Table of volume per atom and formation energy for crystals of space group P-42m

For 11 crystals of space group P-42m, we calculated the volume per atom and formation energy with PET-OMat-S+D3(BJ), using UPET, and gathered the results in the table. The mean atomic mass is not a calculated result. It follows directly from each crystal's formula.

| crystal | volume per atom (Å³) | mean atomic mass (u) | formation energy (eV/atom) |
|---|---|---|---|
| CdHg3Cl8 | 27.8 | 83.15 | -0.917 |
| CdHg3Br8 | 33.2 | 112.78 | -0.768 |
| CdHg3I8 | 40.2 | 144.12 | -0.635 |
| Ga5CuSe8 | 23.4 | 74.57 | -0.531 |
| Cd4TeSe2S | 29.2 | 95.91 | -0.518 |
| Ag2HgI4 | 36.4 | 131.99 | -0.470 |
| Cu2HgI4 | 32.0 | 119.33 | -0.411 |
| Ga5CuTe8 | 29.4 | 102.35 | -0.261 |
| Al4Sb2AsP | 25.1 | 57.17 | -0.229 |
| Hg4TeSe2S | 30.0 | 140.00 | -0.135 |
| In4SbAs2P | 29.4 | 95.23 | -0.113 |

CdHg3I8 has the largest volume per atom in the table, at 40.2 Å³, and Ga5CuSe8 the smallest, at 23.4 Å³. There is a clear tendency here for a larger volume per atom to come with a higher mean atomic mass. The trend does not hold for CdHg3Br8 and Hg4TeSe2S. With 33.2 Å³ against 30.0 Å³, CdHg3Br8 is the one whose volume per atom is larger, but its mean atomic mass is lower (112.78 u against 140.00 u). The 3 crystals that contain iodine have a mean volume per atom of 36.2 Å³, compared with 28.4 Å³ for the rest. In CdHg3Cl8 27.8 Å³, CdHg3Br8 33.2 Å³, CdHg3I8 40.2 Å³, one element moves down its group while the rest stay the same, and each step raises the volume per atom.